### Effective electron mass and minimum direct gap for a set of crystals of four elements

Below you will find 10 crystals of four elements with their effective electron mass and minimum direct gap, all of them computed with PBEsol in Quantum ESPRESSO.

```
crystal	structure	electron mass (mₑ)	minimum direct gap (eV)
NaLiB2F8	Amm2	0.670	8.36
Cs2NaYBr6	Fm-3m	1.210	4.18
ZrSiN2F2	Fdd2	0.811	3.05
Sr2TaBiO6	Pmm2	2.248	2.12
Mg5PbSe4S2	Cm	0.685	1.96
ScIn2B3N6	P31m	0.492	1.78
AlGaCu2O4	Pnnm	0.545	1.49
Zn3CdSeS3	R3m	0.136	1.42
BePb3SeS3	R3m	0.602	1.10
AlGaIn2Te6	P1	0.147	0.59
```

Crystals with a larger effective electron mass mostly have a larger minimum direct gap as well. This does not hold for Sr2TaBiO6 and NaLiB2F8. Although Sr2TaBiO6 has a larger effective electron mass, 2.248 mₑ against 0.670 mₑ, its minimum direct gap of 2.12 eV is smaller than the 8.36 eV of NaLiB2F8. The effective electron mass ranges from 0.136 mₑ for Zn3CdSeS3 to 2.248 mₑ for Sr2TaBiO6.